# Mean nearest-neighbour distance, lattice parameter c, density of states near the Fermi level and minimum optical phonon frequency for crystals of space group I4/mcm

The table below lists the mean nearest-neighbour distance, lattice parameter c, density of states near the Fermi level and minimum optical phonon frequency of 10 crystals of space group I4/mcm, calculated with HSE06 in the unnamed code.

| crystal | mean nearest-neighbour distance (Å) | c (Å) | DOS within 0.2 eV of the Fermi level (states/eV per atom) | min. optical phonon at Γ (cm⁻¹) |
|---|---|---|---|---|
| RuSn2 | 2.77 | 5.7666 | 0.46 | 92.10 |
| Hf2Co | 2.68 | 5.5853 | 0.72 | 72.01 |
| Hf2Ni | 2.70 | 5.3178 | 0.42 | 91.04 |
| Zr2Ni | 2.71 | 5.2953 | 0.63 | 122.82 |
| Ti2Ni | 2.53 | 4.9510 | 0.70 | 116.19 |
| CuAg2 | 2.61 | 4.9467 | 0.26 | 54.22 |
| Mn2P | 2.24 | 4.8198 | 0.64 | -556.37 |
| Al2Cu | 2.52 | 4.8056 | 0.28 | 137.48 |
| V2Co | 2.39 | 4.7279 | 0.70 | 143.22 |
| Mn2B | 2.09 | 4.0183 | 0.46 | -79.62 |

At 0.72 states/eV per atom, the density of states near the Fermi level of Hf2Co is the highest in the table, while CuAg2 has the lowest, 0.26 states/eV per atom. Between density of states near the Fermi level and lattice parameter c, the table shows no evident trend. Down one group of the periodic table, with all else unchanged, the density of states near the Fermi level decreases at every step: Ti2Ni 0.70 states/eV per atom, Zr2Ni 0.63 states/eV per atom, Hf2Ni 0.42 states/eV per atom. Imaginary phonon frequencies appear in the table as negative values, and their presence means that the structure is not stable in this form.